Films that contain magnesium: work function and density of states near the Fermi level

Let us work through a set of 7 films that contain magnesium. Their work function and density of states near the Fermi level were calculated with GPAW at the PBEsol level and are listed below.

| crystal | crystal structure | film | work function (eV) | DOS within 0.2 eV of the Fermi level (states/eV per atom) |
|---|---|---|---|---|
| MgAu(110) | – | 9 Å, Au at the surface | 4.10 | 0.332 |
| Mg2PtSi(10-10) | – | 7 Å, Mg at the surface | 3.70 | 0.456 |
| LaMgAg2(110) | – | 10 Å, La at the surface | 2.77 | 0.787 |
| BaMgAlGe2(100) | – | 9 Å, Al at the surface | 3.33 | 0.463 |
| MgAlSi2Sn(11-20) | – | 8 Å, Sn at the surface | 4.41 | 0.298 |
| BaMgCdGe2(100) | – | 9 Å, Cd at the surface | 3.43 | 0.367 |
| MgAl5(010) | C2/m | 7.3 Å | 3.93 | 0.480 |

In most rows, the work function is smaller when the density of states near the Fermi level is higher. This is a tendency rather than a strict rule. A departure from this is found for MgAl5(010) and BaMgCdGe2(100). Although the density of states near the Fermi level of MgAl5(010) is higher (0.480 states/eV per atom versus 0.367 states/eV per atom), its work function is larger (3.93 eV versus 3.43 eV).